These are my HSE06 results from VASP for 8 point defects in crystals that contain oxygen, listing the maximum atomic spin moment and maximum gap near the Fermi level of each. The structures were relaxed beforehand with r2SCAN, not with the method used for these values.

<table>
<tr><th>crystal</th><th>crystal structure</th><th>defect</th><th>max. spin moment of an atom (μB)</th><th>max. gap near the Fermi level (eV)</th></tr>
<tr><td>TiVO3</td><td>R3c</td><td>Mg-doped, cell of 40 atoms</td><td>2.3</td><td>1.0</td></tr>
<tr><td>GeNi2O4</td><td>spinel</td><td>H-doped, cell of 28 atoms</td><td>1.7</td><td>2.1</td></tr>
<tr><td>Ni2SiO4</td><td>spinel</td><td>As-doped, cell of 56 atoms</td><td>1.7</td><td>2.0</td></tr>
<tr><td>TaInO4</td><td>P2/c</td><td>Ir-doped, cell of 24 atoms</td><td>1.2</td><td>1.7</td></tr>
<tr><td>MgZn5O6</td><td>C222</td><td>Zn vacancy (site 2 of 3), cell of 23 atoms</td><td>0.4</td><td>1.4</td></tr>
<tr><td>LiNbO3</td><td>R3c</td><td>25% Te</td><td>0.3</td><td>2.5</td></tr>
<tr><td>SiGeN2O</td><td>Cc</td><td>25% Ga</td><td>0.2</td><td>3.9</td></tr>
<tr><td>Li2O</td><td>antifluorite</td><td>H-doped, cell of 48 atoms</td><td>0.0</td><td>6.3</td></tr>
</table>

The maximum atomic spin moment and the maximum gap near the Fermi level run against each other fairly well: a larger maximum atomic spin moment mostly means a smaller maximum gap near the Fermi level, with some exceptions. It doesn't hold for every pair. For H-doped GeNi2O4 I get a maximum atomic spin moment of 1.7 μB and a maximum gap near the Fermi level of 2.1 eV, for the Zn vacancy in MgZn5O6 a maximum atomic spin moment of 0.4 μB and a maximum gap near the Fermi level of 1.4 eV, so H-doped GeNi2O4 has the larger maximum atomic spin moment but its maximum gap near the Fermi level is larger. H-doped Li2O has the largest maximum gap near the Fermi level in the table at 6.3 eV, and Mg-doped TiVO3 has the smallest maximum gap near the Fermi level at 1.0 eV.